For 14 crystals that contain phosphorus we calculated the elastic constant C12, minimum optical phonon frequency, Young's modulus and volume per atom with PET-MAD-S 1.6 in UPET, and the table collects those values.

<table>
<tr><th>crystal</th><th>C12 (GPa)</th><th>min. optical phonon at Γ (cm⁻¹)</th><th>Young's modulus (GPa)</th><th>volume per atom (Å³)</th></tr>
<tr><td>B4PN3 (P-43m)</td><td>125</td><td>509.7</td><td>589</td><td>7.43</td></tr>
<tr><td>Al4PN3 (P-43m)</td><td>126</td><td>269.3</td><td>253</td><td>12.60</td></tr>
<tr><td>B3AsPN (P3m1)</td><td>178</td><td>161.2</td><td>256</td><td>10.46</td></tr>
<tr><td>AlBP2 (P3m1)</td><td>38</td><td>141.0</td><td>171</td><td>15.95</td></tr>
<tr><td>AlB2AsP2 (P3m1)</td><td>39</td><td>111.0</td><td>207</td><td>15.10</td></tr>
<tr><td>Ga2PN (P3m1)</td><td>72</td><td>102.1</td><td>158</td><td>15.59</td></tr>
<tr><td>Li4CdP2 (R-3m)</td><td>8</td><td>70.5</td><td>57</td><td>19.18</td></tr>
<tr><td>In3P2N (P3m1)</td><td>54</td><td>46.2</td><td>90</td><td>22.07</td></tr>
<tr><td>KSnP (P6_3mc)</td><td>18</td><td>42.6</td><td>49</td><td>29.49</td></tr>
<tr><td>AlGaIn4P6 (P3m1)</td><td>51</td><td>37.4</td><td>90</td><td>23.90</td></tr>
<tr><td>Lu4Bi3P (Pm-3m)</td><td>17</td><td>20.3</td><td>96</td><td>27.10</td></tr>
<tr><td>Ni3Sn2P2 (R-3m)</td><td>78</td><td>-26.9</td><td>95</td><td>15.56</td></tr>
<tr><td>Pb6As3P (R-3m)</td><td>36</td><td>-70.3</td><td>12</td><td>33.25</td></tr>
<tr><td>Y3AlP4 (Pm-3m)</td><td>25</td><td>-157.1</td><td>124</td><td>21.92</td></tr>
</table>

For Young's modulus, the two ends are B4PN3 at 589 GPa and Pb6As3P at 12 GPa. Now compare volume per atom with Young's modulus: crystals with a larger volume per atom mostly have a lower Young's modulus.

Against the trend, Lu4Bi3P has a larger volume per atom than Li4CdP2, 27.10 Å³ against 19.18 Å³, and a Young's modulus that is higher, 96 GPa against 57 GPa. Take the 4 crystals that contain boron. Their mean Young's modulus is 306 GPa. For the remaining crystals it's 102 GPa. If you see a minus sign in front of a phonon frequency here, read it as an imaginary frequency. That is the sign that this form of the structure is not stable. These calculations do not settle whether the crystals can be made. Some of them have only ever existed on paper.